Minimum direct gap, ionisation energy and electron affinity calculated for films with (0001) faces

Here we turn to 8 films with (0001) faces, whose minimum direct gap, ionisation energy and electron affinity were calculated with PBE. All calculations were made in CP2K, and the table below sets out the results. The geometry of each crystal comes from an earlier relaxation with PBEsol, which is a different method from the one used here.

```
crystal        crystal structure                    film  minimum direct gap (eV)  ionisation energy (eV)  electron affinity (eV)
Na3Sb(0001)             P6_3/mmc                  14.2 Å                    0.599                   2.851                   2.252
Sr3AlN3(0001)             P6_3/m                  13.3 Å                    0.655                   3.324                   2.669
Li3Bi(0001)             P6_3/mmc                   8.5 Å                    1.014                   3.006                   2.114
YGa3O6(0001)                   –   9 Å, Y at the surface                    1.841                   2.428                   0.770
AlGa3O6(0001)                  –  9 Å, Al at the surface                    3.120                   6.979                   3.871
AlGaO3(0001)                 R-3                  17.7 Å                    3.827                   6.677                   2.850
SiO2(0001)                P3_221                   5.5 Å                    3.844                   8.333                   4.590
GeO2(0001)                P3_221                  11.4 Å                    3.849                   8.330                   4.743
```

The largest minimum direct gap in the table belongs to GeO2(0001) (3.849 eV), the smallest to Na3Sb(0001) (0.599 eV). As a broad tendency, the crystals with the higher ionisation energy are also those with the larger minimum direct gap, but the tendency admits exceptions.

The tendency does not hold for Sr3AlN3(0001) and YGa3O6(0001). Here the crystal with the higher ionisation energy, Sr3AlN3(0001) (3.324 eV against 2.428 eV), has the smaller minimum direct gap: 0.655 eV against 1.841 eV. If we separate the 5 crystals that contain oxygen from the rest, the mean minimum direct gap is 3.296 eV in the first group and 0.756 eV in the second.